Table of indium-doped crystals with maximum atomic spin moment and distance to the site's neighbours

We calculate maximum atomic spin moment and distance to the site's neighbours for 8 indium-doped crystals with rev-vdW-DF2, running VASP 6.6.1, and list the results below.

```
crystal    crystal structure                                                               defect  max. spin moment of an atom (μB)  mean distance to neighbours (Å)
TiMoTe2S2              P-6m2                                           In-doped, cell of 24 atoms                             0.183                            2.976
FeI2               CdI2 type                                           In-doped, cell of 24 atoms                             3.340                            2.940
SnCl2                   Pnma                                           In-doped, cell of 24 atoms                             0.382                            2.916
FeTe                    Cmme  In-doped, −2.4% biaxial strain in the (001) plane, cell of 32 atoms                             2.046                            2.702
VWTe2S2                P-6m2                                           In-doped, cell of 24 atoms                             1.060                            2.625
VSnSe2S2               P-3m1                                           In-doped, cell of 24 atoms                             1.078                            2.588
PbO                   P4/nmm                                           In-doped, cell of 32 atoms                             0.232                            2.212
BaSnF4                P4/nmm                                           In-doped, cell of 24 atoms                             0.383                            2.207
```

In this table the maximum atomic spin moment and the distance to the site's neighbours show no clear relation. Among these crystals, In-doped TiMoTe2S2 shows the largest distance to the site's neighbours (2.976 Å), while In-doped BaSnF4 shows the smallest (2.207 Å).